The table we put together listed the mean nearest-neighbour distance, maximum zone-centre phonon frequency without LO shift and minimum optical phonon frequency of 12 crystals of space group P4/mmm that contain copper, all calculated with PBE in GPAW.

| crystal | mean nearest-neighbour distance (Å) | max. phonon at Γ, no LO shift (cm⁻¹) | min. optical phonon at Γ (cm⁻¹) |
|---|---|---|---|
| CuGePF | 2.2383 | 400 | -195.4 |
| CuPbPF | 2.3067 | 328 | -98.1 |
| CuAgCl2 | 2.7030 | 205 | -97.0 |
| NaCuI2 | 3.0533 | 176 | -77.7 |
| CuSnPF | 2.2656 | 374 | -45.9 |
| Ga2Cu | 2.5690 | 221 | 40.5 |
| CaCuO2 | 2.0890 | 577 | 76.9 |
| Al3Cu | 2.6663 | 281 | 87.2 |
| CoCu2Ag | 2.5659 | 235 | 88.7 |
| Al2CuIr | 2.5975 | 379 | 113.5 |
| NbCu | 2.7603 | 227 | 172.4 |
| AlCu | 2.6302 | 248 | 223.1 |

The largest mean nearest-neighbour distance in the table belonged to NaCuI2 (3.0533 Å), and the smallest mean nearest-neighbour distance belonged to CaCuO2 (2.0890 Å). When we lined up maximum zone-centre phonon frequency without LO shift against mean nearest-neighbour distance, the crystals with a higher maximum zone-centre phonon frequency without LO shift mostly had a smaller mean nearest-neighbour distance, though not in every case. An exception we marked was Al3Cu. Its maximum zone-centre phonon frequency without LO shift of 281 cm⁻¹ was higher than the 221 cm⁻¹ of Ga2Cu, but its mean nearest-neighbour distance of 2.6663 Å came out larger than the 2.5690 Å of Ga2Cu. In the series CuGePF 2.2383 Å, CuSnPF 2.2656 Å, CuPbPF 2.3067 Å, where only one element changed down a group, the mean nearest-neighbour distance went up each time.

When we listed the phonon frequencies, we gave imaginary ones a minus sign. So a negative value in that table meant the structure was not stable in this form.